### Band gaps of crystals of space group P3m1

We ran PBEsol calculations in VASP for 7 crystals of space group P3m1. The table shows the resulting band gaps. The column for mean atomic mass comes from the formula alone.

\begin{tabular}{lrr}
\hline
crystal & band gap (eV) & mean atomic mass (u) \\
\hline
SrCl2 & 5.2 & 52.84 \\
ScAl7N8 & 4.0 & 21.62 \\
ScAl2As3 & 1.2 & 53.95 \\
Al3Ga5As8 & 0.7 & 64.31 \\
SnSe2 & 0.6 & 92.22 \\
Ta2N & 0.0 & 125.30 \\
GaIn3N4 & 0.0 & 58.78 \\
\hline
\end{tabular}

On the whole, the band gap is smaller in crystals whose mean atomic mass is higher. The tendency does not hold for SnSe2 compared with GaIn3N4. SnSe2 has the higher mean atomic mass, 92.22 u against 58.78 u. Its band gap of 0.6 eV is still larger than the 0.0 eV of GaIn3N4. Expect PBEsol band gaps to be on the small side. Measured values are usually larger.